**Crystals of space group P6_3mc: elastic constant C13 and band gap**

The table lists the elastic constant C13 and band gap of 10 crystals of space group P6_3mc, calculated with PBE in GPAW 26.7.0.

| crystal | C13 (GPa) | band gap (eV) |
|---|---|---|
| MoSiC2 | 124.18 | 0.000 |
| GeSiC2 | 53.82 | 2.300 |
| Ge3C | 44.64 | 0.000 |
| ZnHgS2 | 40.26 | 0.425 |
| NbTlC2 | 39.17 | 0.282 |
| Ga2InAs3 | 26.55 | 0.000 |
| SiGe | 25.37 | 0.269 |
| Ga2InSb3 | 20.68 | 0.000 |
| NaSnSb | 15.59 | 0.000 |
| NaSnP | 14.08 | 0.592 |

Within this table, band gap does not follow elastic constant C13 in any evident way. Mean band gap: 0.856 eV for the 3 crystals that contain germanium, 0.186 eV for the rest.